The net spin moments per atom of crystals of three elements

Calculations with r2SCAN in the unnamed code gave the net spin moments per atom of 16 crystals of three elements, which are collected in the table below. These calculations were based on structures that had earlier been relaxed with PBEsol. The mean atomic mass was determined from the chemical formula and not from the calculations.

```
crystal,mean atomic mass (u),net moment per atom (μB)
CeB3C3 (R3m),29.8,0.11
Ti2CrN3 (Immm),31.6,0.32
Zr3VN4 (Cmmm),47.6,0.22
VAsF (Cmmm),48.3,0.06
VCo3N (P4/mmm),48.3,0.87
Fe2CoNi5 (Pmmm),58.0,1.41
Nd2CoO4 (Fmmm),58.8,0.00
InFe3Co4 (Pmmm),64.8,1.87
Cr2CdSe4 (spinel),76.0,0.86
BaCr2As2 (I4/mmm),78.2,1.10
BaMn2As2 (I4/mmm),79.4,0.00
BaCo2As2 (I4/mmm),81.0,0.22
HfFe4W (P6_3mc),97.6,1.36
Co2RhW (P4/mmm),101.2,0.25
Co3Pt3Mo2 (Pmmm),119.2,0.61
HfCoPt6 (P4/mmm),176.0,0.00
```

The crystals Fe2CoNi5 and Nd2CoO4 had nearly the same mean atomic mass (58.0 u and 58.8 u) but clearly different values of net spin moment per atom (1.41 μB and 0.00 μB). Knowing the mean atomic mass of a crystal in this table gave little indication of its net spin moment per atom. Splitting the table gave a mean net spin moment per atom of 1.55 μB for the 3 crystals that contain iron and of 0.36 μB for the others.